# Calculated Fermi velocity and Young's modulus of crystals that contain phosphorus

This section reports calculated Fermi velocity and Young's modulus for 6 crystals that contain phosphorus. All values were obtained with PBE as implemented in GPAW.

<table>
<tr><th>crystal</th><th>structure</th><th>mean Fermi velocity (×10⁵ m/s)</th><th>Young's modulus (GPa)</th></tr>
<tr><td>Ta2AsP</td><td>P-6m2</td><td>3.78</td><td>290.1</td></tr>
<tr><td>TiFeP</td><td>half-Heusler</td><td>1.82</td><td>178.7</td></tr>
<tr><td>InP</td><td>WC type</td><td>8.39</td><td>58.3</td></tr>
<tr><td>TaVP2</td><td>Imm2</td><td>2.56</td><td>280.3</td></tr>
<tr><td>TaNbP2</td><td>Imm2</td><td>3.39</td><td>284.3</td></tr>
<tr><td>TiNbP2</td><td>Imm2</td><td>1.99</td><td>222.4</td></tr>
</table>

No crystal in the table exceeds the Fermi velocity of InP, which is 8.39 ×10⁵ m/s, and none falls below that of TiFeP, which is 1.82 ×10⁵ m/s. Sorting the crystals by Young's modulus does not bring out any consistent trend in the Fermi velocity.